Here are 17 films with (110) faces that contain chlorine with their ionisation energy, band gap and electron affinity. These values come from PBE calculations run in GPAW 26.7.0.

```
crystal         crystal structure                     film  ionisation energy (eV)  band gap (eV)  electron affinity (eV)
BaSrCl4(110)                    –  10 Å, Sr at the surface                    6.39           4.56                   1.838
Pb2ClOF(110)                 Cmme                   10.6 Å                    5.64           2.72                   2.928
K3Na2Cl5(110)                   –  11 Å, Na at the surface                    6.32           3.91                   2.414
K3Ag2Cl5(110)                   –  11 Å, Ag at the surface                    7.02           2.29                   4.736
K2BrCl(110)                P4/mmm                    9.8 Å                    6.08           4.58                   1.508
RbNaICl(110)                 P4mm                    6.5 Å                    5.92           4.06                   1.856
Cs2KScCl6(110)              Fm-3m                    7.8 Å                    6.45           4.06                   2.390
NaCl(110)               rock salt                    8.0 Å                    6.36           4.32                   2.038
ZnCl2(110)                  I-42d                    8.3 Å                    7.71           3.70                   4.011
BaPbCl4(110)                    –  10 Å, Pb at the surface                    6.82           3.56                   3.260
BaCl2(110)                      –  10 Å, Ba at the surface                    6.23           4.79                   1.442
CsKSnCl6(110)               F-43m                    7.4 Å                    7.18           2.79                   4.384
CsTlICl(110)                 P4mm                    3.5 Å                    4.94           2.86                   2.079
LiCl(110)               rock salt                   10.7 Å                    6.79           5.16                   1.630
BaCaCl4(110)                    –  10 Å, Ca at the surface                    6.56           4.37                   2.190
KCl(110)                CsCl type                   10.8 Å                    5.56           4.22                   1.349
Rb2K3Cl5(110)                   –  11 Å, Rb at the surface                    5.53           4.25                   1.277
```

The band gap ranges from 2.29 eV for K3Ag2Cl5(110) up to 5.16 eV for LiCl(110). Looking down the columns, crystals with a larger electron affinity usually show a smaller band gap. For BaSrCl4(110) and KCl(110), the electron affinity is 1.838 eV and 1.349 eV, and the band gap is 4.56 eV and 4.22 eV. Here the crystal with the larger electron affinity has the larger band gap, against the tendency. Averaged over the 3 crystals that contain caesium, the band gap comes to 3.24 eV, compared with 4.04 eV for the remaining ones.